The following table gives calculated formation energy, mean nearest-neighbour distance and minimum direct gap for 10 crystals of three elements. The calculations used r2SCAN and were carried out in VASP.

```
crystal          formation energy (eV/atom)  mean nearest-neighbour distance (Å)  minimum direct gap (eV)
AlPO4 (P3_121)                      −2.9260                                1.560                      6.6
B4SbP3 (Amm2)                       −0.1557                                1.991                      0.7
Ba3Nb2O8 (R-3m)                     −3.2154                                2.030                      5.4
YGaO3 (Pnma)                        −3.0474                                2.035                      4.7
Ta3NbN4 (C2)                        −1.3235                                2.216                      0.9
CuSbS2 (Pnma)                       −0.3291                                2.329                      1.0
Ga2Se2S (Cm)                        −0.7256                                2.349                      1.2
Ga5As4P (R3m)                       −0.4648                                2.422                      1.1
Sc2TeS2 (Immm)                      −1.9379                                2.640                      1.6
TlAgI2 (I4/mcm)                     −0.6523                                3.075                      1.9
```

Sorting by formation energy and by minimum direct gap gives broadly opposite orders, since crystals with a higher formation energy tend to have a smaller minimum direct gap. When Ga5As4P and Ta3NbN4 are compared, the tendency is reversed: Ga5As4P has the higher formation energy, −0.4648 eV/atom against −1.3235 eV/atom, yet its minimum direct gap is larger, 1.1 eV against 0.9 eV. The highest formation energy in the table belongs to B4SbP3, and the lowest formation energy belongs to Ba3Nb2O8. Averaged over the 3 crystals that contain oxygen, the formation energy is −3.0629 eV/atom, compared with −0.7984 eV/atom for the remaining crystals.